Listed below are the volume per atom, formation energy and density of 8 crystals of space group Cmcm. All values were obtained from PBEsol calculations in the unnamed code.

```
crystal  volume per atom (Å³)  formation energy (eV/atom)  density (g/cm³)
SrNiSO2                14.554                      -1.370              4.8
NbP                    14.929                      -0.875              6.9
ZrSi                   17.243                      -1.028              5.7
ThGa4Co                17.264                      -0.526              9.1
SrCuSeO                19.714                      -1.295              5.2
ThAl2Pt                19.780                      -0.812             10.1
SrNiTeO                20.658                      -1.149              5.8
Th3In5                 26.772                      -0.394              9.8
```

Of the crystals in the table, ThAl2Pt has the highest density (10.1 g/cm³) and SrNiSO2 the lowest density (4.8 g/cm³). With some exceptions, the crystals with a higher density are also those with a higher formation energy. Although the density of ThAl2Pt (10.1 g/cm³) is higher than that of ThGa4Co (9.1 g/cm³), the formation energy of ThAl2Pt (-0.812 eV/atom) is lower than that of ThGa4Co (-0.526 eV/atom). Grouping the table by whether the crystals contain thorium gives a mean density of 9.7 g/cm³ for those 3 crystals and 5.7 g/cm³ for the others. Whether each of these crystals can be made is not determined by these calculations, and some are known only on paper.